### Computed static permittivity, effective hole mass, band gap and birefringence of crystals that contain lithium

We compute the static permittivity, effective hole mass, band gap and birefringence of 9 crystals that contain lithium with LDA, using VASP 6.6.1, and collect the results in the table.

```json
[
  {"crystal": "Li2CN2", "structure": "I4/mmm", "static relative permittivity": 5, "hole mass (mₑ)": 1.046, "band gap (eV)": 3.4, "birefringence, extraordinary less ordinary index": 0.46},
  {"crystal": "Li2ZrMoO6", "structure": "R-3", "static relative permittivity": 132, "hole mass (mₑ)": 1.875, "band gap (eV)": 2.1, "birefringence, extraordinary less ordinary index": 0.07},
  {"crystal": "BaLiH3", "structure": "cubic perovskite", "static relative permittivity": 13, "hole mass (mₑ)": 0.305, "band gap (eV)": 2.1, "birefringence, extraordinary less ordinary index": 0.00},
  {"crystal": "Na5Li3Te4", "structure": "P-43m", "static relative permittivity": 8, "hole mass (mₑ)": 0.559, "band gap (eV)": 2.4, "birefringence, extraordinary less ordinary index": 0.00},
  {"crystal": "NaLi2As", "structure": "Heusler", "static relative permittivity": 15, "hole mass (mₑ)": 0.277, "band gap (eV)": 1.0, "birefringence, extraordinary less ordinary index": 0.00},
  {"crystal": "BaCaLi2H6", "structure": "Fm-3m", "static relative permittivity": 59, "hole mass (mₑ)": 0.280, "band gap (eV)": 1.6, "birefringence, extraordinary less ordinary index": 0.00},
  {"crystal": "Li2O", "structure": "antifluorite", "static relative permittivity": 7, "hole mass (mₑ)": 1.332, "band gap (eV)": 4.9, "birefringence, extraordinary less ordinary index": 0.00},
  {"crystal": "BaLiTeF", "structure": "P4/nmm", "static relative permittivity": 11, "hole mass (mₑ)": 0.604, "band gap (eV)": 2.5, "birefringence, extraordinary less ordinary index": -0.16},
  {"crystal": "LiTaO2", "structure": "P6_3/mmc", "static relative permittivity": 14, "hole mass (mₑ)": 0.623, "band gap (eV)": 1.9, "birefringence, extraordinary less ordinary index": -1.15}
]
```

A larger band gap tends to go with a lower static permittivity in this set. An exception is Li2ZrMoO6, whose band gap of 2.1 eV is larger than that of NaLi2As (1.0 eV), while its static permittivity, 132, is higher than that of NaLi2As, 15. At 132, the static permittivity of Li2ZrMoO6 exceeds that of every other crystal here, and at 5, the static permittivity of Li2CN2 falls below all the rest.